Minimum direct gaps of crystals that contain selenium

The minimum direct gaps shown here were obtained from PBE+D3(BJ) calculations in ABINIT for 6 crystals that contain selenium. The atomic positions and cell shapes came from an earlier relaxation with PBE. The mean atomic mass followed from the formula and was therefore not one of the calculated results.

```
crystal     structure  mean atomic mass (u)  minimum direct gap (eV)
Zn2SeS           P3m1                    60                     1.32
Mg2SeS           P3m1                    40                     2.66
Be2HgTe2Se      I-4m2                    92                     0.67
Mg2HgTe2Se      I-4m2                    97                     0.72
MgZn2Se3         P3m1                    65                     1.41
Cd2SeS           P3m1                    84                     0.60
```

Mg2SeS had the largest minimum direct gap of all the crystals, 2.66 eV, whereas the minimum direct gap of Cd2SeS was the smallest, 0.60 eV. Crystals with a larger minimum direct gap tended to have a lower mean atomic mass. This did not hold for Mg2HgTe2Se and Cd2SeS. The minimum direct gap of Mg2HgTe2Se was larger, 0.72 eV against 0.60 eV, yet its mean atomic mass was higher, 97 u against 84 u. The mean minimum direct gap was 1.60 eV for the 3 crystals that contain magnesium and 0.86 eV for the remaining ones.